Calculated density of states near the Fermi level, defect formation energy and maximum shift of a host atom for point defects in crystals that contain cadmium

Each row is one of 12 point defects in crystals that contain cadmium. The columns give the density of states near the Fermi level, defect formation energy and maximum shift of a host atom. These are calculated values (r2SCAN, the unnamed code).

<table>
<tr><th>crystal</th><th>crystal structure</th><th>defect</th><th>DOS within 0.4 eV of the Fermi level (states/eV per atom)</th><th>defect formation energy (eV)</th><th>max. shift of a host atom (Å)</th></tr>
<tr><td>CdO</td><td>rock salt</td><td>O vacancy, cell of 31 atoms</td><td>0.021</td><td>0.8</td><td>0.0</td></tr>
<tr><td>RbCd4As3</td><td>R-3m</td><td>Cd-on-As antisite (8-fold site), cell of 32 atoms</td><td>0.110</td><td>1.3</td><td>0.1</td></tr>
<tr><td>Cd2SeS</td><td>P4/mmm</td><td>S vacancy, cell of 31 atoms</td><td>0.120</td><td>2.5</td><td>0.2</td></tr>
<tr><td>CdPbTe2</td><td>R-3m</td><td>Pb-on-Te antisite, cell of 28 atoms</td><td>0.168</td><td>1.9</td><td>0.3</td></tr>
<tr><td>La2CdNiSb4</td><td>P-4m2</td><td>Ni-on-Cd antisite, cell of 32 atoms</td><td>0.557</td><td>0.0</td><td>0.3</td></tr>
<tr><td>SrCd2Sb2</td><td>P-3m1</td><td>H interstitial, cell of 46 atoms</td><td>0.086</td><td>1.4</td><td>0.4</td></tr>
<tr><td>CdCu3O4</td><td>P3m1</td><td>O vacancy (site 3 of 4), cell of 31 atoms</td><td>0.772</td><td>1.7</td><td>0.4</td></tr>
<tr><td>MgCd3Se4</td><td>R-3m</td><td>Mg interstitial, cell of 33 atoms</td><td>0.087</td><td>0.5</td><td>0.4</td></tr>
<tr><td>AlCd2AgTe4</td><td>Pmm2</td><td>Al interstitial, cell of 33 atoms</td><td>0.113</td><td>1.9</td><td>0.7</td></tr>
<tr><td>Cd3Pd</td><td>Cu3Au type</td><td>Pd interstitial, cell of 33 atoms</td><td>0.303</td><td>1.3</td><td>1.2</td></tr>
<tr><td>Cd3Te2Se</td><td>C2</td><td>Se vacancy, cell of 23 atoms</td><td>0.009</td><td>2.5</td><td>1.2</td></tr>
<tr><td>CsCd4As3</td><td>R-3m</td><td>As vacancy (4-fold site), cell of 31 atoms</td><td>0.091</td><td>1.7</td><td>1.3</td></tr>
</table>

The density of states near the Fermi level spans from 0.009 states/eV per atom for the Se vacancy in Cd3Te2Se to 0.772 states/eV per atom for the O vacancy in CdCu3O4. We find no clear link between defect formation energy and density of states near the Fermi level in this data. Defect energies here refer to the pure elements as the source and sink of atoms. The defects are neutral.